The table below collects the surface energy and mean nearest-neighbour distance for 14 films with (100) faces that contain oxygen, computed with rigid-ion Morse in LAMMPS 22 Jul 2025.

| crystal | crystal structure | film | surface energy (J/m²) | mean nearest-neighbour distance (Å) |
|---|---|---|---|---|
| SiGeO4(100) | Pmn2_1 | 4.1 Å | 2.67 | 1.657 |
| MgSiO3(100) | C2/m | 12.3 Å | 0.89 | 1.699 |
| SnSiO4(100) | Pmn2_1 | 5.9 Å | 1.41 | 1.725 |
| TiSiO4(100) | Cmmm | 9.5 Å | 2.02 | 1.786 |
| GeSnO4(100) | Pmn2_1 | 6.1 Å | 2.00 | 1.796 |
| GeO2(100) | P4_2/mnm | 6.6 Å | 2.10 | 1.799 |
| Zr2SiSnO8(100) | I-4m2 | 3.4 Å | 1.66 | 1.835 |
| CaLi2GeO4(100) | I-42m | 7.7 Å | 1.18 | 1.849 |
| MgZnO2(100) | Pmn2_1 | 6.6 Å | 1.27 | 1.933 |
| ZnSnO3(100) | C2/m | 6.3 Å | 1.00 | 1.959 |
| Mg2SnO4(100) | Pbam | 10.4 Å | 1.73 | 1.997 |
| Mg3Zn2O5(100) | C2/m | 12.9 Å | 2.77 | 2.013 |
| ZrO2(100) | P4_2/mnm | 4.9 Å | 2.48 | 2.047 |
| SrZrO3(100) | Pnma | 11.6 Å | 1.88 | 2.160 |

Here the surface energy doesn't say much about the mean nearest-neighbour distance, and the two don't line up in any clear way. Nothing in the table has a surface energy above that of Mg3Zn2O5(100), 2.77 J/m², or below that of MgSiO3(100), 0.89 J/m².